**Results for crystals that contain silicon: volume per atom, Poisson's ratio and shear modulus**

The following table lists 6 crystals that contain silicon together with their volume per atom, Poisson's ratio and shear modulus, values that were obtained from PBEsol calculations carried out in VASP.

| crystal | structure | volume per atom (Å³) | Poisson's ratio | shear modulus (GPa) |
|---|---|---|---|---|
| MgCdSi2P4 | I-4 | 20.830 | 0.302 | 36.3 |
| CaSi | Cmcm | 23.073 | 0.210 | 40.9 |
| TiSi | Cmcm | 14.511 | 0.241 | 97.0 |
| VMoSi4 | C2/m | 12.918 | 0.186 | 160.4 |
| Si4GeC5 | I-4 | 10.643 | 0.172 | 179.4 |
| W3Si4Ge2 | C2/m | 13.892 | 0.174 | 181.9 |

Of all the crystals listed, CaSi shows the largest volume per atom (23.073 Å³), while the smallest volume per atom belongs to Si4GeC5 (10.643 Å³). Broadly speaking, the volume per atom falls as the shear modulus rises in this set, so that crystals with a higher shear modulus mostly show a smaller volume per atom. CaSi runs against this tendency: its shear modulus of 40.9 GPa is higher than that of MgCdSi2P4 (36.3 GPa), yet its volume per atom, 23.073 Å³, is larger than the 20.830 Å³ found for MgCdSi2P4.